This table holds calculated distance to the site's neighbours, change in volume per atom and density of states near the Fermi level for 12 point defects in crystals that contain tungsten. The method was LDA, and the program was SIESTA.

| crystal | crystal structure | defect | mean distance to neighbours (Å) | change in volume (%) | DOS within 0.4 eV of the Fermi level (states/eV per atom) |
|---|---|---|---|---|---|
| RuWO5 | Amm2 | 20% F | 2.0765 | 3.0 | 0.32 |
| NbW3SeS7 | P3m1 | 14.3% Sb | 2.9048 | 3.2 | 0.33 |
| ZrWSb2Cl2 | P-6m2 | 25% Se | 2.6001 | 1.6 | 0.59 |
| WMoTe4 | P2_1/m | 12.5% Sb | 2.8254 | -1.2 | 0.33 |
| WN | WC type | 25% O, +0.8% biaxial strain in the (0001) plane | 2.2670 | 1.8 | 0.47 |
| Ru3WO8 | R-3 | 6.25% F | 2.0618 | 0.8 | 0.56 |
| VW2MoS8 | Pmm2 | Fe-doped, cell of 24 atoms | 2.2995 | -1.8 | 0.39 |
| NbWSe2S2 | P-6m2 | 25% Br | 2.6086 | 0.0 | 0.24 |
| HfTaW2Se8 | P-6m2 | 4.17% P | 2.4938 | -0.9 | 0.34 |
| TiW7 | Cmmm | 14.3% Ta | 2.7488 | 1.1 | 0.65 |
| NbW3S8 | Imm2 | 12.5% Cl | 2.4531 | 0.7 | 0.02 |
| W4Te5S3 | Pm | 25% Ta | 2.7312 | 0.8 | 0.37 |

Across these crystals, density of states near the Fermi level and change in volume per atom appear unrelated. The change in volume per atom is largest for NbW3SeS7 with 14.3% Sb and smallest for Fe-doped VW2MoS8.